We calculated the density and volume per atom of 17 crystals that contain platinum. The method was PBE, and the runs were done in the unnamed code.

| crystal | structure | density (g/cm³) | volume per atom (Å³) |
|---|---|---|---|
| Lu3Pt2 | P6/mmm | 8.7 | 34.80 |
| CsBaPt3 | P6_3/mmc | 8.7 | 32.70 |
| In3AuPt | P4mm | 8.5 | 28.86 |
| MgPtS3 | P6/mmm | 4.4 | 24.09 |
| Pd2PtS6 | R-3 | 4.8 | 23.03 |
| Pd2PtSe6 | P-31m | 7.8 | 20.95 |
| HfPt2 | Imma | 16.9 | 18.64 |
| Al2Pt | Fm-3m | 7.9 | 17.52 |
| Pt3Ge2 | P-4m2 | 14.3 | 17.01 |
| Pt2S | antifluorite | 13.9 | 16.82 |
| YPtC2N2 | P-1 | 5.7 | 16.43 |
| PtMo3Ge | R-3c | 11.4 | 16.25 |
| FePt | P4mm | 14.8 | 14.03 |
| PtC | zinc blende | 13.1 | 13.13 |
| Ni3PtSi4 | P4mm | 8.0 | 12.61 |
| PtB10 | P6/mmm | 4.3 | 10.59 |
| PtB5 | P-62m | 7.7 | 8.95 |

For these crystals, the density and the volume per atom show no clear link. Density equals mean atomic mass over volume per atom. If the mass is in u and the volume in Å³, the factor 1.6605 converts the ratio to g/cm³.

The density of Pd2PtSe6 is 7.8 g/cm³. That of PtB5 is 7.7 g/cm³, nearly the same. But their volume per atom values, 20.95 Å³ and 8.95 Å³, are clearly apart. HfPt2 has the highest density here, 16.9 g/cm³. PtB10 has the lowest, 4.3 g/cm³.

Keep in mind that PBE tends to overestimate volumes a little. That makes the densities slightly too low.